For 9 crystals that contain lead, VASP calculations at the PBEsol level give the mean nearest-neighbour distances shown below. The mean atomic mass is derived from the formula alone.

| crystal | structure | mean nearest-neighbour distance (Å) | mean atomic mass (u) |
|---|---|---|---|
| SrAl2PbO6 | P4/mmm | 2.0364 | 44 |
| Sc5Pb3 | P6_3/mcm | 2.9281 | 106 |
| HfPbO2 | R3m | 2.1116 | 104 |
| Li2HgPb | P6_3/mmc | 2.8726 | 105 |
| Ba2Ti3PbO9 | P4/mmm | 2.1383 | 51 |
| CdPbAs2 | Aem2 | 2.6425 | 117 |
| Pr2SnPb2 | P4/mbm | 3.1094 | 163 |
| Mo6PbS8 | R-3 | 2.4214 | 69 |
| CdPb3S4 | R-3m | 2.8642 | 108 |

Mean nearest-neighbour distance ranges from 2.0364 Å for SrAl2PbO6 to 3.1094 Å for Pr2SnPb2. Crystals with a larger mean nearest-neighbour distance mostly have a higher mean atomic mass as well. Compare Sc5Pb3 with CdPbAs2. With 2.9281 Å, Sc5Pb3 has the larger mean nearest-neighbour distance (against 2.6425 Å), yet its mean atomic mass of 106 u is lower than the 117 u of CdPbAs2. Mean nearest-neighbour distance barely separates HfPbO2 from Ba2Ti3PbO9 (2.1116 Å, 2.1383 Å). Mean atomic mass does: 104 u against 51 u.